### The density of states near the Fermi level and change in volume per atom of point defects in crystals that contain antimony from calculation

Calculated values of density of states near the Fermi level and change in volume per atom for 8 point defects in crystals that contain antimony are collected in the table. All calculations used PBE and were run in VASP.

| crystal | crystal structure | defect | DOS within 0.4 eV of the Fermi level (states/eV per atom) | change in volume (%) |
|---|---|---|---|---|
| Ga3Sb2As | P3m1 | Se-doped, cell of 24 atoms | 0.119 | 1.685 |
| In2SbP | R3m | S-doped, cell of 28 atoms | 0.121 | 1.277 |
| In4SbP2N | P-4m2 | Ge-doped, cell of 32 atoms | 0.146 | 0.775 |
| AlInSbN | R3m | Te-doped, cell of 28 atoms | 0.234 | 0.755 |
| SrCu2Sb2 | Cmme | Pd-doped, cell of 30 atoms | 0.313 | 0.375 |
| InAlSb2 | Pmm2 | Hf-doped, cell of 32 atoms | 0.451 | 0.211 |
| Zr5AgSb3 | P6_3/mcm | 10% Hf | 0.655 | -0.248 |
| TiFeSb | half-Heusler | Nb-doped, cell of 24 atoms | 0.869 | -0.165 |

The smallest change in volume per atom, -0.248 %, belongs to Zr5AgSb3 with 10% Hf, and the largest, 1.685 %, to Se-doped Ga3Sb2As. The density of states near the Fermi level broadly decreases as the change in volume per atom increases across the table. One departure from this trend concerns Nb-doped TiFeSb and Zr5AgSb3 with 10% Hf. Although the change in volume per atom of Nb-doped TiFeSb is larger (-0.165 % versus -0.248 %), its density of states near the Fermi level is higher (0.869 states/eV per atom versus 0.655 states/eV per atom).